Listing of elastic constant C33, bulk modulus and elastic constant C44 for crystals of space group R3m

Runs with SevenNet-l3i5 in SevenNet give the elastic constant C33, bulk modulus and elastic constant C44 of 15 crystals of space group R3m shown below.

| crystal | C33 (GPa) | bulk modulus (GPa) | C44 (GPa) |
|---|---|---|---|
| AlCdBiTe | 62.0 | 36.3 | 9.0 |
| CdSnSeS | 63.8 | 51.7 | 21.3 |
| ZnHgTeSe | 72.2 | 41.4 | 12.7 |
| Cd5Se4S | 73.8 | 46.4 | 12.5 |
| Zn5Te2Se2S | 93.2 | 52.3 | 17.1 |
| Zn3Cd2Se2S3 | 102.5 | 56.7 | 14.9 |
| Zn5Cd2SeS6 | 116.9 | 62.2 | 18.3 |
| Ga5As2P3 | 124.2 | 65.9 | 31.0 |
| Ga3In2P5 | 126.9 | 60.5 | 31.0 |
| TiTaSiC | 269.5 | 162.7 | 78.5 |
| TiAl3Ni3W | 275.5 | 171.1 | 38.5 |
| ScZnAlO4 | 292.4 | 174.7 | 63.9 |
| ZnGeN2 | 295.3 | 157.0 | 66.7 |
| Ti2NbCr2N5 | 321.4 | 272.2 | 80.8 |
| SiSnC2 | 347.0 | 158.1 | 81.1 |

The highest bulk modulus belongs to Ti2NbCr2N5 (272.2 GPa), the lowest to AlCdBiTe (36.3 GPa). A higher bulk modulus mostly goes with a higher elastic constant C33. Compare ScZnAlO4 with SiSnC2: the bulk modulus of ScZnAlO4 is higher at 174.7 GPa (against 158.1 GPa), but its elastic constant C33 of 292.4 GPa is lower than the 347.0 GPa of SiSnC2. Of the crystals listed, 3 contain titanium. Their mean bulk modulus is 202.0 GPa, that of the others 80.3 GPa.